## Crystals that contain oxygen and their birefringence and elastic constant C12

Each row is one of 16 crystals that contain oxygen. The columns give the birefringence and elastic constant C12. These are calculated values (PBEsol, VASP).

| crystal | birefringence, extraordinary less ordinary index | C12 (GPa) |
|---|---|---|
| LuScAlInO6 (R3) | −0.068 | 163.3 |
| BeO (rock salt) | 0.000 | 209.5 |
| ScGa2InO6 (R3) | −0.060 | 165.6 |
| Ti2SiGeO8 (I-4m2) | 0.016 | 119.7 |
| BaTiO3 (cubic perovskite) | 0.000 | 110.1 |
| GeCO4 (F-43m) | 0.000 | 143.9 |
| BaO (NiAs type) | 0.060 | 67.5 |
| ZnCdGe2O6 (R3) | −0.026 | 146.6 |
| Ba2ZrO4 (I4/mmm) | 0.033 | 56.6 |
| KO (P6_3/mmc) | 0.057 | 45.1 |
| Rb2TaNbO6 (Fm-3m) | 0.000 | 84.8 |
| Lu2Zr2O7 (Fd-3m) | 0.000 | 107.5 |
| K2NbSbO6 (Fm-3m) | 0.000 | 70.9 |
| Y2AlGaO6 (R3) | −0.062 | 163.7 |
| BeSO4 (I-4) | 0.008 | −22.4 |
| LaSc2AlO6 (R3) | −0.129 | 130.5 |

Compare the elastic constant C12 and birefringence columns. Mostly, where the elastic constant C12 is higher, the birefringence is lower. Compare BeO (elastic constant C12 209.5 GPa, birefringence 0.000) with LaSc2AlO6 (elastic constant C12 130.5 GPa, birefringence -0.129). BeO has the higher elastic constant C12, yet the higher birefringence. Ti2SiGeO8 and K2NbSbO6 are also an exception. Ti2SiGeO8 has the higher elastic constant C12 (119.7 GPa against 70.9 GPa). But its birefringence is higher: 0.016 against 0.000. Split the table into two groups. The 3 crystals that contain aluminium have a mean birefringence of -0.086. The rest have a mean of 0.007. These calculations do not show whether all of these crystals can be made. Some exist only on paper.